# Calculated shear modulus and density of states near the Fermi level of crystals of the CsCl type

Using LDA in Quantum ESPRESSO 7.5, we obtained the shear modulus and density of states near the Fermi level of 13 crystals of the CsCl type. The table shows them.

```
crystal	shear modulus (GPa)	DOS within 0.2 eV of the Fermi level (states/eV per atom)
TiTc	87.18	0.790
LaTl	15.03	0.973
ScCd	37.15	1.110
LiMg	18.44	0.405
MnSi	128.30	0.905
AlPd	57.17	0.309
TiRu	118.75	0.260
LaZn	27.39	0.975
MgAu	34.78	0.264
LiPb	14.06	0.331
YMg	22.19	1.218
CuRu	82.15	1.116
LaIn	21.63	0.634
```

In this table, density of states near the Fermi level and shear modulus show no clear relation. The shear modulus is highest for MnSi, at 128.30 GPa, and lowest for LiPb, at 14.06 GPa.